Calculations with optB88-vdW in VASP 6.6.1 gave the ionisation energy, electron affinity and band gap of 15 single layers. The table below shows the results. The geometries come from an earlier relaxation with PBE+D3(BJ).

```
crystal,ionisation energy (eV),electron affinity (eV),band gap (eV)
CdI2,6.492,4.15,2.3
WS2,5.938,4.00,1.9
MoS2,6.171,4.39,1.8
WSe2,5.349,3.72,1.6
InSe,6.237,4.65,1.6
WMoSe4,5.456,3.94,1.5
PtSe2,5.911,4.61,1.3
WMoTe2Se2,5.134,3.83,1.3
ZrHfS4,6.588,5.47,1.1
Bi2Te3,5.597,4.53,1.1
PtSnSe4,5.678,4.90,0.8
Sb2Se3,5.655,5.03,0.6
InBiSe3,5.938,5.32,0.6
Ta2GaBiSe8,5.856,5.43,0.4
ZrHfSe4,5.724,5.31,0.4
```

The electron affinity and the band gap tend to move in opposite directions. A larger electron affinity usually goes with a smaller band gap. MoS2 goes against this tendency when set beside WMoTe2Se2. Its electron affinity is larger (4.39 eV against 3.83 eV). Its band gap is larger (1.8 eV against 1.3 eV). CdI2 is another exception. Its electron affinity of 4.15 eV is larger than that of WSe2 (3.72 eV), yet its band gap of 2.3 eV is larger than the 1.6 eV of WSe2. The mean band gap is 0.7 eV for the 3 crystals that contain bismuth. It is 1.4 eV for the rest.